Computed values of gap between filled and empty levels and maximum atomic spin moment for point defects in crystals that contain oxygen

For 10 point defects in crystals that contain oxygen, the table gives the gap between filled and empty levels and maximum atomic spin moment as calculated with HSE06 in the unnamed code. The structures entering these calculations are those obtained earlier by relaxation with r2SCAN.

```
crystal,crystal structure,defect,gap between filled and empty levels (eV),max. spin moment of an atom (μB)
LaY3O6,P3m1,"Zr-doped, cell of 40 atoms",0.00,0.149
CuPb2TeO6,I4/m,"F-doped, cell of 50 atoms",0.13,0.764
SiO2,P4_12_12,6.25% Fe,2.24,3.246
CaSO4,Cmcm,"Y-doped, cell of 48 atoms",1.01,0.394
PbO2,Pa-3,"Al-doped, cell of 48 atoms",0.15,0.513
LuVO4,I4_1/a,"Sn-doped, cell of 24 atoms",0.05,0.272
CaGa2O4,spinel,"Ca vacancy, cell of 27 atoms",1.61,0.492
LiNbO3,R3c,"Lu-doped, cell of 40 atoms",1.90,0.791
Cs3NbO8,I-42m,"Cs vacancy (8-fold site), cell of 47 atoms",0.00,0.100
NaMgBO3,C2/c,"B vacancy, cell of 35 atoms",1.96,0.913
```

A larger maximum atomic spin moment is, for the most part, accompanied by a larger gap between filled and empty levels. F-doped CuPb2TeO6 and Y-doped CaSO4 depart from this pattern. The maximum atomic spin moment is larger for F-doped CuPb2TeO6 (0.764 μB) than for Y-doped CaSO4 (0.394 μB), yet the gap between filled and empty levels of F-doped CuPb2TeO6, at 0.13 eV, is smaller than the 1.01 eV found for Y-doped CaSO4.